Computed Debye temperature, estimated Vickers hardness and formation energy of crystals that contain indium

Listed below are 12 crystals that contain indium together with their Debye temperature, estimated Vickers hardness and formation energy. These quantities were computed with PET-OMat-S+D3(BJ), and the calculations were run in UPET.

```
crystal            elastic Debye temperature (K)  estimated Vickers hardness (GPa)  formation energy (eV/atom)
GaInBP3 (P3m1)                             329.0                                 4                       -0.02
InAlSb2 (P-4m2)                            217.4                                 3                       -0.03
In5As3N2 (C2)                              268.7                                 5                       -0.04
Ga4In3Sb7 (R3m)                            204.5                                 3                       -0.04
AlIn3Sb2P2 (Amm2)                          247.9                                 4                       -0.10
GaIn2SbAs2 (Cm)                            233.8                                 4                       -0.13
In2AsP (R3m)                               257.6                                 4                       -0.17
GaIn5As5P (P3m1)                           249.5                                 4                       -0.17
Ga4InAs4P (I-4)                            309.6                                 6                       -0.28
Ga4InAs2P3 (P1)                            341.5                                 6                       -0.31
AlGa2In2P5 (C222)                          364.0                                 6                       -0.33
Al5InAs6 (C222)                            347.8                                 6                       -0.36
```

Of all the entries, GaInBP3 shows the highest formation energy (-0.02 eV/atom), while Al5InAs6 shows the lowest formation energy (-0.36 eV/atom). A higher formation energy is, for the most part, accompanied by a lower estimated Vickers hardness. One deviation concerns In5As3N2 and In2AsP. The formation energy is higher for In5As3N2, at -0.04 eV/atom against -0.17 eV/atom, but the estimated Vickers hardness of In5As3N2, 5 GPa, is higher than that of In2AsP, 4 GPa. Another exception concerns GaInBP3, whose formation energy of -0.02 eV/atom is higher than the -0.04 eV/atom of Ga4In3Sb7, while its estimated Vickers hardness of 4 GPa is nonetheless higher than the 3 GPa of Ga4In3Sb7. These calculations make no statement about whether the crystals can all be obtained, and certain of them are known only as computed structures.